The table below lists the electron affinity and ionisation energy of 16 single layers, all calculated with PBE+rVV10L in VASP. Before these calculations, the crystal structures were relaxed with PBE+D3(BJ).

| crystal | electron affinity (eV) | ionisation energy (eV) |
|---|---|---|
| SnO2 | 5.788 | 8.382 |
| ZrS2 | 5.318 | 6.394 |
| ZrHf2S6 | 5.230 | 6.372 |
| TiSnS4 | 6.303 | 6.331 |
| GaS | 3.780 | 6.312 |
| SnSe2 | 5.226 | 5.977 |
| Bi2Se3 | 5.032 | 5.950 |
| GaSe | 3.865 | 5.872 |
| ZrSe2 | 5.171 | 5.527 |
| HfSe2 | 4.990 | 5.486 |
| Sb2Se3 | 4.405 | 5.187 |
| As2Se3 | 4.407 | 5.163 |
| BiSb3Te4Se2 | 4.348 | 5.024 |
| AsP | 3.965 | 4.569 |
| MgH2O2 | 1.275 | 4.499 |
| ZrCl2 | 3.041 | 3.998 |

Of all entries, TiSnS4 has the largest electron affinity at 6.303 eV, and MgH2O2 has the smallest electron affinity at 1.275 eV. Crystals with a larger electron affinity tend to have a higher ionisation energy as well, though there are exceptions. Exceptions exist. Take HfSe2: its electron affinity, 4.990 eV, is larger than that of GaS, 3.780 eV. Yet its ionisation energy, 5.486 eV, is lower than that of GaS, 6.312 eV. Splitting the table, the 3 entries that contain tin come out at a mean electron affinity of 5.772 eV, compared with 4.217 eV for the remainder.